None of the numbers in this table were measured. They are the minimum direct gap and lattice parameter a of 6 crystals of space group P3m1 that contain tin, computed with LAK in VASP. Only the mean atomic mass does not come from the calculations, since it is determined by the formula.

```
crystal   mean atomic mass (u)  minimum direct gap (eV)  a (Å)
Si3SnC4                  31.38                     3.34   3.22
SnC                      65.36                     1.27   3.60
Si4GeSn                  50.61                     0.79   4.05
Si2Sn                    58.29                     0.55   4.16
Si3Ge2Sn                 58.04                     0.50   4.09
MgSnN2                   42.76                     0.24   3.44
```

Of all the crystals in the table, Si2Sn has the largest lattice parameter a, at 4.16 Å, and Si3SnC4 has the smallest, at 3.22 Å. There is a general tendency in the table for a larger lattice parameter a to go along with a higher mean atomic mass. One exception is Si3Ge2Sn. Its lattice parameter a of 4.09 Å is larger than the 3.60 Å of SnC, but its mean atomic mass, at 58.04 u, is lower than that of SnC, at 65.36 u.